Calculations with rVV10 in the unnamed plane-wave code provide the density of states near the Fermi level and mean nearest-neighbour distance of the 10 sheets that contain sulfur shown in the table below.

| crystal | form | DOS within 0.2 eV of the Fermi level (states/eV per atom) | mean nearest-neighbour distance (Å) |
|---|---|---|---|
| NbS2 | 4 layers | 0.956 | 2.50 |
| TaTeS | 4 layers | 0.956 | 2.61 |
| TaS2 | 5 layers | 0.553 | 2.50 |
| ReMoSeS3 | single layer | 0.555 | 2.44 |
| Hf2Te3S | 2 layers | 0.202 | 2.73 |
| TaWMoS6 | single layer | 0.331 | 2.44 |
| ZrHfTeS3 | 2 layers | 0.122 | 2.63 |
| HfTaNb2S8 | single layer | 0.394 | 2.50 |
| VSnS4 | 2 layers | 0.382 | 2.41 |
| NiPS4 | 2 layers | 0.387 | 2.11 |

The mean nearest-neighbour distance is largest for Hf2Te3S, at 2.73 Å, and smallest for NiPS4, at 2.11 Å. Comparing the density of states near the Fermi level with the mean nearest-neighbour distance across the table reveals no consistent pattern.